For 7 crystals that contain oxygen, the table gives the maximum atomic spin moment and minimum direct gap obtained from HSE06 calculations in VASP 6.6.1. The crystal structures had been relaxed with PBE before these calculations.

| crystal | max. spin moment of an atom (μB) | minimum direct gap (eV) |
|---|---|---|
| LaCr2BO6 (R32) | 2.81 | 4.0 |
| LaCrO3 (R-3c) | 2.83 | 4.4 |
| ZrFeO3 (R3c) | 3.65 | 3.3 |
| LaFe2BiO6 (R3) | 4.13 | 3.3 |
| YFeO3 (R-3c) | 4.13 | 3.5 |
| AlFe2BiO6 (R3) | 4.14 | 2.7 |
| CrFeO3 (R3c) | 4.14 | 3.2 |

Although the maximum atomic spin moment of YFeO3 (4.13 μB) is close to that of AlFe2BiO6 (4.14 μB), the minimum direct gaps are clearly apart, 3.5 eV and 2.7 eV. Taken over the whole table, a smaller minimum direct gap is mostly found together with a larger maximum atomic spin moment. An exception is YFeO3 against ZrFeO3: YFeO3 has the larger maximum atomic spin moment of the two (4.13 μB against 3.65 μB), yet its minimum direct gap of 3.5 eV is larger than that of ZrFeO3 (3.3 eV). Of the entries, 3 contain lanthanum, and their mean maximum atomic spin moment is 3.26 μB, compared with 4.01 μB for the remaining crystals.